Computed minimum direct gaps for crystals that contain platinum

The minimum direct gaps reported here for 8 crystals that contain platinum are calculated values. They were obtained with VASP, using HSE06. The structures used here were obtained from a previous relaxation with r2SCAN+rVV10. Unlike the other columns, the mean atomic mass is not obtained from the calculations but from the formula of each crystal.

| crystal | structure | mean atomic mass (u) | minimum direct gap (eV) |
|---|---|---|---|
| HfPt2SnSe8 | P2/m | 109.93 | 1.4 |
| HfPtSe4 | C2/m | 114.91 | 1.2 |
| PtO2 | CdI2 type | 75.69 | 3.5 |
| PtSn3SeS7 | P3m1 | 71.22 | 2.0 |
| TiPt2S6 | P-31m | 70.04 | 1.7 |
| PtS2 | P6_3mc | 86.40 | 1.9 |
| PtSnSe4 | C2/m | 104.95 | 1.5 |
| PtS2 | CdI2 type | 86.40 | 1.6 |

The minimum direct gap ranges from 1.2 eV for HfPtSe4 to 3.5 eV for PtO2. The mean atomic masses and minimum direct gaps in the table are broadly anticorrelated: crystals with a higher mean atomic mass mostly show a smaller minimum direct gap. Counter to this tendency, the minimum direct gap of PtO2 (3.5 eV) is larger than that of TiPt2S6 (1.7 eV), even though the mean atomic mass of PtO2 is higher (75.69 u vs 70.04 u). When the crystals are divided according to whether they contain selenium, the mean minimum direct gap is 1.5 eV for the 4 that do and 2.2 eV for those that do not.